Listed below are the longitudinal speed of sound and elastic constant C33 of 14 crystals of four elements. None of the values is taken from experiment: each was calculated with PBEsol, with the unnamed code used for the runs.

| crystal | structure | longitudinal speed of sound (km/s) | C33 (GPa) |
|---|---|---|---|
| K2ZnCdP2 | P-6m2 | 4.453 | 39.72 |
| Zn6Te3SeS2 | P31m | 4.205 | 117.11 |
| Ga5AsP3N | R3m | 5.653 | 184.33 |
| Sr2ScNbO6 | P4/mmm | 7.381 | 305.29 |
| Mg2GaIn3O8 | R-3m | 6.334 | 252.99 |
| ZnAl2SiAs4 | I-42m | 5.536 | 110.84 |
| Li2TaNbO6 | R-3 | 6.801 | 283.24 |
| ZrHf2TiN4 | I-4m2 | 6.988 | 600.45 |
| Ga6Sb3As2P | P3m1 | 4.518 | 125.16 |
| Na3TaSe3S | R3m | 2.237 | 10.82 |
| Al4CdAs4Te | R3m | 4.932 | 128.58 |
| Zn2Cd2Te3Se | P3m1 | 3.446 | 90.72 |
| ZrHfSiC | P4/mmm | 5.910 | 356.63 |
| Lu4Zn2CuIr | R-3m | 3.643 | 174.94 |

- The elastic constant C33 ranges from 10.82 GPa for Na3TaSe3S to 600.45 GPa for ZrHf2TiN4.
- A tendency can be seen in the table: where the longitudinal speed of sound is higher, the elastic constant C33 is usually higher too.
- The trend does not hold for ZnAl2SiAs4 and Lu4Zn2CuIr: although ZnAl2SiAs4 has the higher longitudinal speed of sound of the two (5.536 km/s against 3.643 km/s), its elastic constant C33 of 110.84 GPa is lower than the 174.94 GPa of Lu4Zn2CuIr.
- The 3 crystals that contain selenium have a mean elastic constant C33 of 72.88 GPa, whereas the mean for the others is 232.92 GPa.